Table 1 lists the maximum atomic spin moment and maximum gap near the Fermi level of 14 point defects in crystals that contain oxygen. I calculated all values with AM05 in Quantum ESPRESSO 7.5. I took the crystal structures from earlier relaxations performed with PBE.

```
crystal    crystal structure                                              defect  max. spin moment of an atom (μB)  max. gap near the Fermi level (eV)
CrBiO3                   R32                        Bi vacancy, cell of 29 atoms                               2.4                               0.364
MnO                     R-3m                        Mn vacancy, cell of 27 atoms                               4.0                               0.590
NbSbO5                    Cc                        Nb vacancy, cell of 27 atoms                               1.2                               1.275
WMoPb2O8                 I-4                          In-doped, cell of 24 atoms                               0.2                               1.329
NbVO5                     Cm  O vacancy (next to 1 Nb and 2 V), cell of 27 atoms                               0.5                               1.596
SrTiO3      cubic perovskite                 Ti-on-Sr antisite, cell of 40 atoms                               1.4                               1.691
YTaO4                   P2/c                                             12.5% N                               0.5                               2.658
Li2NbAsO6                 R3                          Sn-doped, cell of 40 atoms                               0.1                               2.730
Cs3ScV2O8              P-3m1         Cs vacancy (12-fold site), cell of 27 atoms                               0.1                               3.074
Zr3HfO8                 Pmm2                          Bi-doped, cell of 24 atoms                               0.1                               3.110
ScAl2InO6                 R3                           W-doped, cell of 40 atoms                               1.3                               3.110
Hf2GeO6                 C222                                             16.7% N                               0.6                               3.130
YAlO3                   R-3c                          Cd-doped, cell of 40 atoms                               0.1                               4.410
RbClO3                   R3m                        Rb vacancy, cell of 34 atoms                               0.0                               5.393
```

- The calculated maximum gap near the Fermi level is smallest for the Bi vacancy in CrBiO3, with 0.364 eV, and largest for the Rb vacancy in RbClO3, with 5.393 eV.
- On the whole, the maximum gap near the Fermi level falls as the maximum atomic spin moment rises: where the maximum atomic spin moment is larger, the maximum gap near the Fermi level is mostly smaller.
- I find a departure from this tendency in W-doped ScAl2InO6 and In-doped WMoPb2O8. The maximum atomic spin moment is 1.3 μB for W-doped ScAl2InO6 and 0.2 μB for In-doped WMoPb2O8, so it is larger for W-doped ScAl2InO6, yet the maximum gap near the Fermi level of W-doped ScAl2InO6, 3.110 eV, is larger than the 1.329 eV of In-doped WMoPb2O8.
- A further exception is found for Hf2GeO6 with 16.7% N and Sn-doped Li2NbAsO6: Hf2GeO6 with 16.7% N has the larger maximum atomic spin moment (0.6 μB against 0.1 μB), yet its maximum gap near the Fermi level of 3.130 eV is larger than the 2.730 eV of Sn-doped Li2NbAsO6.